Data set: maximum shift of a host atom, outward shift of the neighbours and defect formation energy of point defects in crystals that contain nitrogen

We calculate the maximum shift of a host atom, outward shift of the neighbours and defect formation energy of 10 point defects in crystals that contain nitrogen with SevenNet-l3i5+D3(BJ), running SevenNet 0.13.0, and collect the results in this table.

| crystal | crystal structure | defect | max. shift of a host atom (Å) | mean outward shift of neighbours (Å) | defect formation energy (eV) |
|---|---|---|---|---|---|
| AlGaIn2N4 | P3m1 | Al-on-Ga antisite, cell of 32 atoms | 0.061 | -0.1 | -1.648 |
| GaAlN2 | P4/mmm | Ga vacancy, +0.8% biaxial strain in the (001) plane, cell of 31 atoms | 0.107 | 0.1 | 4.302 |
| TaNb2N3 | R32 | Ta vacancy, −1% biaxial strain in the (0001) plane, cell of 23 atoms | 0.110 | 0.1 | 4.189 |
| ScGaInN3 | Imm2 | Sc vacancy, −2.4% biaxial strain in the (001) plane, cell of 29 atoms | 0.126 | 0.1 | 9.361 |
| ScInN2 | P4/mmm | N vacancy (next to 4 In and 2 Sc), cell of 31 atoms | 0.140 | 0.0 | 1.603 |
| AlGaIn3N5 | R3m | In vacancy (site 2 of 3), cell of 29 atoms | 0.140 | 0.0 | 6.331 |
| AlIn2N3 | P3m1 | In-on-Al antisite (site 1 of 2), cell of 36 atoms | 0.223 | 0.2 | 2.059 |
| YSc3In2N6 | Pmm2 | Sc vacancy (site 3 of 3), cell of 23 atoms | 0.225 | 0.2 | 7.526 |
| Ga3AlN4 | P3m1 | Al vacancy, cell of 31 atoms | 0.266 | 0.2 | 9.219 |
| In4PN3 | P-43m | P vacancy, cell of 31 atoms | 0.295 | -0.3 | 1.350 |

The P vacancy in In4PN3 has the largest maximum shift of a host atom in the table, at 0.295 Å, and the Al-on-Ga antisite in AlGaIn2N4 has the smallest, at 0.061 Å. Knowing the maximum shift of a host atom of a crystal here tells little about its outward shift of the neighbours.

All defects are neutral. Their energies assume that atoms are exchanged with the pure elements.